Calculated elastic constant C44, bulk modulus and Debye temperature of crystals of space group P-6m2

We calculated the elastic constant C44, bulk modulus and Debye temperature of 17 crystals of space group P-6m2. The method was PET-OMAD-S. The calculations ran in UPET 0.3.1.

| crystal | C44 (GPa) | bulk modulus (GPa) | elastic Debye temperature (K) |
|---|---|---|---|
| Cd3Sn3B2C2 | 25.0 | 87 | 274 |
| ZrTiSi2 | 117.9 | 123 | 481 |
| ZrTiGe2 | 101.8 | 119 | 383 |
| Zr3HfN4 | 138.9 | 230 | 586 |
| W3MoN4 | 82.3 | 354 | 437 |
| Zr4AlInN2 | 86.1 | 131 | 448 |
| Nb4SeS3 | 114.9 | 164 | 422 |
| Cu6RhIr | 40.7 | 191 | 294 |
| MgTiIn2N4 | 80.6 | 153 | 423 |
| Re6WMo | 73.5 | 314 | 287 |
| Zr3WN4 | 138.2 | 257 | 568 |
| NiIr3 | 106.5 | 331 | 390 |
| Mo2AsP | 147.3 | 201 | 478 |
| Al6RhIr | 36.0 | 157 | 361 |
| Zr4AlCd | 37.3 | 97 | 291 |
| V3MoN4 | 229.8 | 324 | 912 |
| ZrTiC2 | 188.8 | 219 | 741 |

Crystals with a higher Debye temperature mostly have a higher elastic constant C44 as well. Not every pair follows the trend. For W3MoN4, the Debye temperature is 437 K and the elastic constant C44 is 82.3 GPa. For NiIr3, they are 390 K and 106.5 GPa. So W3MoN4 has the higher Debye temperature but the lower elastic constant C44. Take the 6 crystals that contain nitrogen. Their Debye temperatures average 562 K. The remaining crystals average 400 K. The highest Debye temperature in the table belongs to V3MoN4, at 912 K. The lowest belongs to Cd3Sn3B2C2, at 274 K.